## Crystals of space group C2/m: Young's modulus, maximum zone-centre phonon frequency without LO shift, minimum optical phonon frequency and Poisson's ratio

Using PBE+D3(BJ) in VASP, we calculated the Young's modulus, maximum zone-centre phonon frequency without LO shift, minimum optical phonon frequency and Poisson's ratio of 9 crystals of space group C2/m, and the results are listed below.

```
crystal	Young's modulus (GPa)	max. phonon at Γ, no LO shift (cm⁻¹)	min. optical phonon at Γ (cm⁻¹)	Poisson's ratio
CdHgCl4	20.3	218	32.3	0.338
AgAsBr4	20.6	215	-59.1	0.296
MgZnBr4	28.6	281	70.3	0.278
Mg2CdCl6	29.8	348	49.3	0.277
AlCuI4	27.4	282	31.1	0.275
LiBiCl4	21.5	267	65.3	0.269
GeSeS	54.1	342	80.9	0.266
Sb4Te5Se	62.2	174	38.1	0.237
ZrHf2Se2S4	65.3	317	56.2	0.209
```

There is a general tendency for the Poisson's ratio to be lower in crystals whose Young's modulus is higher. Counterexample: MgZnBr4, Young's modulus 28.6 GPa, Poisson's ratio 0.278, against LiBiCl4, Young's modulus 21.5 GPa, Poisson's ratio 0.269. The Young's modulus is higher for MgZnBr4, the Poisson's ratio higher.

For Young's modulus, the extremes are ZrHf2Se2S4 (65.3 GPa), with the highest value, and CdHgCl4 (20.3 GPa), with the lowest value. Splitting the table, the 3 entries that contain selenium come out at a mean Young's modulus of 60.5 GPa, compared with 24.7 GPa for the remainder. Any negative entry among the phonon frequencies below marks an imaginary frequency, which tells us this form of the structure is not stable.